To get a feel for how such data can be read, we start from a table of 11 hydrogen interstitials. Their maximum gap near the Fermi level and defect formation energy were calculated with rVV10 in the unnamed plane-wave code.

```
crystal      crystal structure                                                                     defect  max. gap near the Fermi level (eV)  defect formation energy (eV)
BiBrO                   P4/nmm                                           H interstitial, cell of 25 atoms                                 2.0                           1.8
GeSnO4                   P-3m1                                           H interstitial, cell of 25 atoms                                 1.4                          -0.2
GeS2                      Ibam  H interstitial, −2.4% biaxial strain in the (001) plane, cell of 37 atoms                                 1.2                           1.1
SnS                       Pnma                                           H interstitial, cell of 33 atoms                                 0.9                           1.1
W2MoS6                      Cm                                           H interstitial, cell of 37 atoms                                 0.8                           1.8
W4MoS10                     Cm                                           H interstitial, cell of 31 atoms                                 0.8                           1.8
MoTeS                       Cm                                           H interstitial, cell of 28 atoms                                 0.7                           1.2
PbBi2Te4                  R-3m                                           H interstitial, cell of 29 atoms                                 0.5                           1.2
Sc2Ge2Te5                P-3m1                                           H interstitial, cell of 37 atoms                                 0.5                           2.1
Se                      P3_121   H interstitial, +3% biaxial strain in the (0001) plane, cell of 28 atoms                                 0.3                           0.9
GeSb2Te2Se2                R3m                                           H interstitial, cell of 29 atoms                                 0.3                           0.8
```

If we sort the table by defect formation energy, the H interstitial in Sc2Ge2Te5 comes out on top with 2.1 eV, and the H interstitial in GeSnO4 sits at the bottom with -0.2 eV. It is worth checking whether the defect formation energy and the maximum gap near the Fermi level are related, but in this table there is no clear connection between them.

All defects here are neutral, and their energies refer to atoms exchanged with the pure elements.